**Shear modulus, longitudinal speed of sound and formation energy of crystals of three elements**

Listed are 19 crystals of three elements and their shear modulus, longitudinal speed of sound and formation energy. The calculations used PET-MAD-S 1.6 and were carried out in UPET 0.3.1.

| crystal | structure | shear modulus (GPa) | longitudinal speed of sound (km/s) | formation energy (eV/atom) |
|---|---|---|---|---|
| CdPbAs2 | P-4m2 | 19 | 3.39 | -0.0550 |
| In4AsP3 | Cm | 29 | 4.53 | -0.3662 |
| GeSn5N8 | R-3m | 107 | 6.73 | 0.0713 |
| MoAsP | Cm | 93 | 6.11 | -0.3907 |
| Sc4Te3Se | C2/m | 34 | 4.56 | -1.4383 |
| K4CdAs2 | R-3m | 7 | 3.13 | -0.5658 |
| Ru2SiGe | R-3m | 119 | 6.21 | -0.4326 |
| HfTiTe4 | Pc | 25 | 3.63 | -0.7077 |
| Sc2AlN3 | P4/mmm | 177 | 10.24 | -1.8527 |
| Si3Ge3P8 | C2 | 37 | 5.83 | 0.1115 |
| ScVC2 | R-3m | 170 | 9.75 | -0.6441 |
| SnPb6Te7 | R-3m | 20 | 2.92 | -0.4918 |
| Sc5GaN6 | C2/m | 151 | 9.23 | -1.8694 |
| CaClF | P4/nmm | 26 | 5.29 | -3.5356 |
| LuScF6 | P2/m | 43 | 5.32 | -4.2658 |
| GeSn2Pb | Pmm2 | 18 | 3.22 | 0.1122 |
| NbSiC2 | R3m | 97 | 8.17 | -0.0195 |
| Ga5In3Sb8 | P3m1 | 26 | 3.79 | -0.2050 |
| Au2PdPt | P2/m | 36 | 3.44 | -0.0072 |

No clear trend links the formation energies to the longitudinal speeds of sound in these data. GeSn2Pb has the highest formation energy in the table, 0.1122 eV/atom. The lowest formation energy belongs to LuScF6, at -4.2658 eV/atom. Crystals that contain scandium, 5 in all, average -2.0141 eV/atom in formation energy, against -0.4630 eV/atom for the rest.